## Gap between filled and empty levels, outward shift of the neighbours and maximum shift of a host atom of point defects in crystals that contain oxygen

This table gives gap between filled and empty levels, outward shift of the neighbours and maximum shift of a host atom for 18 point defects in crystals that contain oxygen. Calculations done in the unnamed plane-wave code at the r2SCAN level.

\begin{tabular}{lrrrrr}
\hline
crystal & crystal structure & defect & gap between filled and empty levels (eV) & mean outward shift of neighbours (Å) & max. shift of a host atom (Å) \\
\hline
TiGeO4 & Cmmm & O vacancy (next to 1 Ge and 2 Ti), cell of 23 atoms & 1.47 & -0.1 & 0.674 \\
SiGe2SnO8 & P1 & O vacancy (site 7 of 8), cell of 35 atoms & 3.64 & -0.1 & 0.490 \\
ScAlCu2O4 & P-3m1 & O vacancy (next to 1 Cu and 3 Sc), cell of 31 atoms & 1.31 & -0.1 & 0.314 \\
NaCoO2 & R-3m & O vacancy, cell of 27 atoms & 1.46 & 0.0 & 0.049 \\
YAlO3 & Pnma & O vacancy (4-fold site), cell of 39 atoms & 2.98 & 0.0 & 0.040 \\
Mg3Zn2O5 & R-3m & Zn-on-Mg antisite (site 1 of 2), cell of 40 atoms & 3.16 & 0.0 & 0.024 \\
KTaO3 & cubic perovskite & K vacancy, cell of 39 atoms & 0.00 & 0.0 & 0.028 \\
AgAuO & Cmme & Ag-on-Au antisite, cell of 24 atoms & 0.74 & 0.1 & 0.053 \\
Ba3ZrSn2O9 & P-3m1 & Ba vacancy (site 2 of 2), cell of 44 atoms & 0.00 & 0.1 & 0.125 \\
MgCdSiSnO6 & R3 & Cd-on-Sn antisite, cell of 70 atoms & 0.43 & 0.1 & 0.160 \\
Ba2TaBiO6 & R-3 & Bi-on-Ta antisite, cell of 40 atoms & 0.31 & 0.1 & 0.134 \\
ZnCO3 & R-3c & Zn vacancy, cell of 39 atoms & 0.00 & 0.1 & 0.174 \\
Mg14Ge5O24 & Pbam & Mg vacancy (site 6 of 6), cell of 85 atoms & 0.16 & 0.1 & 0.259 \\
Al2Ga2SnO8 & C2/m & Al vacancy, cell of 38 atoms & 0.58 & 0.2 & 0.281 \\
Al3GaO6 & R3 & Al vacancy (site 3 of 3), cell of 69 atoms & 0.10 & 0.2 & 0.197 \\
MgZnO2 & P-4m2 & Mg vacancy, cell of 31 atoms & 0.00 & 0.2 & 0.213 \\
Y2ScAlO6 & R3 & Y vacancy (site 2 of 2), cell of 39 atoms & 0.04 & 0.2 & 0.346 \\
ScNbPb2O6 & Amm2 & Pb vacancy, cell of 29 atoms & 0.00 & 0.3 & 0.439 \\
\hline
\end{tabular}

Where the gap between filled and empty levels is larger, the outward shift of the neighbours is mostly smaller. The Al vacancy in Al2Ga2SnO8 and the K vacancy in KTaO3 go against this. Gap between filled and empty levels: 0.58 eV for the Al vacancy in Al2Ga2SnO8, 0.00 eV for the K vacancy in KTaO3. Outward shift of the neighbours: 0.2 Å for the Al vacancy in Al2Ga2SnO8, 0.0 Å for the K vacancy in KTaO3. So the Al vacancy in Al2Ga2SnO8 has the larger gap between filled and empty levels but the larger outward shift of the neighbours. Another exception: the Al vacancy in Al3GaO6 against the Ba vacancy in Ba3ZrSn2O9. The gap between filled and empty levels of the Al vacancy in Al3GaO6 is larger, 0.10 eV against 0.00 eV. Its outward shift of the neighbours is still larger, 0.2 Å against 0.1 Å.